# Volume per atom, density of states near the Fermi level and formation energy computed for crystals of space group P2/m that contain molybdenum

Below are volume per atom, density of states near the Fermi level and formation energy of 8 crystals of space group P2/m that contain molybdenum. All values were calculated with PBE using CP2K 2026.2.

```
crystal    volume per atom (Å³)  DOS within 0.2 eV of the Fermi level (states/eV per atom)  formation energy (eV/atom)
ReMoC2S2                  14.50                                                        0.4                        0.49
ReMoSe2C2                 15.85                                                        0.4                        0.63
NbWMo2                    16.46                                                        0.5                       −0.06
CrMoC2S2                  13.51                                                        0.5                        0.50
WMo3                      15.83                                                        0.6                        0.00
NbMo                      16.97                                                        0.6                       −0.07
RuMo7                     15.70                                                        0.9                        0.06
Ti2CoMo                   14.56                                                        1.0                       −0.08
```

The formation energy is highest for ReMoSe2C2 at 0.63 eV/atom and lowest for Ti2CoMo at −0.08 eV/atom. The density of states near the Fermi level and the formation energy tend to move in opposite directions across the table. RuMo7 and NbWMo2 go against this: RuMo7 has the higher density of states near the Fermi level (0.9 states/eV per atom against 0.5 states/eV per atom), yet its formation energy is higher, 0.06 eV/atom against −0.06 eV/atom. Averaged over the 3 crystals that contain carbon, the formation energy is 0.54 eV/atom. The remaining entries average −0.03 eV/atom.